Values of maximum gap near the Fermi level and defect formation energy for sulfur interstitials in crystals that contain sulfur

The table lists maximum gap near the Fermi level and defect formation energy for 13 sulfur interstitials in crystals that contain sulfur. All values were calculated with PBEsol in VASP 6.6.1.

| crystal | crystal structure | defect | max. gap near the Fermi level (eV) | defect formation energy (eV) |
|---|---|---|---|---|
| BaNa2S2 | P-3m1 | S interstitial, cell of 31 atoms | 2.512 | 0.6 |
| Cd2TeS | P-4m2 | S interstitial, cell of 33 atoms | 0.679 | 0.7 |
| K2HfSb2S6 | P-3 | S interstitial, cell of 34 atoms | 1.462 | 0.7 |
| Na2S | antifluorite | S interstitial, cell of 49 atoms | 1.971 | 0.8 |
| Zn4Te3S | P-43m | S interstitial, cell of 33 atoms | 1.253 | 0.9 |
| Mg6SeS5 | P3m1 | S interstitial, cell of 37 atoms | 2.229 | 1.1 |
| Mn2SeS | R-3m | S interstitial, cell of 29 atoms | 0.312 | 1.2 |
| ZnHgS2 | P3m1 | S interstitial, cell of 37 atoms | 0.543 | 1.3 |
| NaBiS2 | R-3m | S interstitial, cell of 29 atoms | 1.204 | 1.3 |
| CdZnS2 | P3m1 | S interstitial, cell of 33 atoms | 1.002 | 1.5 |
| Zn2SeS | R3m | S interstitial, cell of 29 atoms | 1.580 | 1.8 |
| CaSO4 | P6_222 | S interstitial, cell of 37 atoms | 1.986 | 2.6 |
| ZnS | zinc blende | S interstitial, cell of 33 atoms | 1.676 | 4.0 |

The defect formation energy and the maximum gap near the Fermi level show no clear relation here. The defect formation energy is highest for the S interstitial in ZnS (4.0 eV) and lowest for the S interstitial in BaNa2S2 (0.6 eV).

Each defect is neutral. Its energy assumes atoms are exchanged with the pure elements.